### Density and lattice parameter c of crystals of space group C222 that contain silicon

For 7 crystals of space group C222 that contain silicon, the table gives the density and lattice parameter c as calculated with LDA in VASP 6.6.1. We take the mean atomic mass from the formula, not from the calculations.

<table>
<tr><th>crystal</th><th>density (g/cm³)</th><th>mean atomic mass (u)</th><th>c (Å)</th></tr>
<tr><td>HfTi3Si8</td><td>5.4</td><td>46</td><td>4.8007</td></tr>
<tr><td>Si2GeO6</td><td>2.9</td><td>25</td><td>5.6461</td></tr>
<tr><td>TiMo2Si6</td><td>5.7</td><td>45</td><td>6.4231</td></tr>
<tr><td>NbMo2Si6</td><td>6.2</td><td>50</td><td>6.5005</td></tr>
<tr><td>NbW2Si6</td><td>8.6</td><td>70</td><td>6.5099</td></tr>
<tr><td>TiTa2Si6</td><td>7.6</td><td>64</td><td>6.5231</td></tr>
<tr><td>WMo2Si6</td><td>7.6</td><td>60</td><td>6.5563</td></tr>
</table>

- Most crystals that have a higher density also show a larger lattice parameter c.
- The tendency does not hold for NbW2Si6 and WMo2Si6. With 8.6 g/cm³ against 7.6 g/cm³, NbW2Si6 has the higher density, yet its lattice parameter c (6.5099 Å) is smaller than that of WMo2Si6 (6.5563 Å).
- Averaging the lattice parameter c gives 6.4933 Å over the 3 crystals that contain molybdenum and 5.8700 Å over the others.